The following distance to the site's neighbours, change in volume per atom and gap between filled and empty levels of 6 point defects in crystals that contain titanium come from calculations I ran in Quantum ESPRESSO with PBEsol.

```json
[
  {"crystal": "ZrTiO4", "crystal structure": "Pmc2_1", "defect": "6.25% P", "mean distance to neighbours (Å)": 2.588, "change in volume (%)": -7.600, "gap between filled and empty levels (eV)": 0.644},
  {"crystal": "BaTiO3", "crystal structure": "R3m", "defect": "Sn-doped, −3% biaxial strain in the (0001) plane, cell of 35 atoms", "mean distance to neighbours (Å)": 2.044, "change in volume (%)": 0.655, "gap between filled and empty levels (eV)": 2.189},
  {"crystal": "PbTiO3", "crystal structure": "P4mm", "defect": "Hf-doped, cell of 30 atoms", "mean distance to neighbours (Å)": 2.039, "change in volume (%)": 1.247, "gap between filled and empty levels (eV)": 1.885},
  {"crystal": "Sr2HfTiO6", "crystal structure": "I4/m", "defect": "Nb-doped, cell of 40 atoms", "mean distance to neighbours (Å)": 1.985, "change in volume (%)": 1.250, "gap between filled and empty levels (eV)": 0.000},
  {"crystal": "TiO2", "crystal structure": "Pnma", "defect": "6.25% F", "mean distance to neighbours (Å)": 2.069, "change in volume (%)": 2.003, "gap between filled and empty levels (eV)": 0.000},
  {"crystal": "ZrHfTi2O8", "crystal structure": "Cmm2", "defect": "12.5% P", "mean distance to neighbours (Å)": 2.563, "change in volume (%)": 16.920, "gap between filled and empty levels (eV)": 0.000}
]
```

Where the gap between filled and empty levels is larger, the change in volume per atom tends to be smaller. Sn-doped BaTiO3 and ZrTiO4 with 6.25% P go against this: Sn-doped BaTiO3 has the larger gap between filled and empty levels of the two (2.189 eV against 0.644 eV), yet its change in volume per atom is larger (0.655 % against −7.600 %).